Calculation setup: PBEsol, code VASP. The table gives volume per atom, effective electron mass and band gap for 9 crystals of space group Cm.

| crystal | volume per atom (Å³) | electron mass (mₑ) | band gap (eV) |
|---|---|---|---|
| La5YO9 | 15.521 | 1.347 | 3.8 |
| Mg3CdS4 | 23.076 | 0.228 | 2.6 |
| GeB12C2 | 8.014 | 0.430 | 2.2 |
| Ta2BiPS4O4 | 18.924 | 0.903 | 2.1 |
| Ta3NbN4O4 | 13.405 | 1.203 | 2.0 |
| HfCu2HgSeS3 | 21.345 | 0.474 | 0.5 |
| Y2In3BN6 | 14.297 | 0.218 | 0.5 |
| RbKCu6S4 | 17.609 | 0.223 | 0.5 |
| MgZn2Cd2O5 | 13.407 | 0.111 | 0.4 |

In most cases, the crystal with the larger effective electron mass also has the larger band gap. Ta3NbN4O4 and Mg3CdS4 do not fit the tendency. The effective electron mass of Ta3NbN4O4 is larger (1.203 mₑ against 0.228 mₑ), while its band gap is smaller (2.0 eV against 2.6 eV).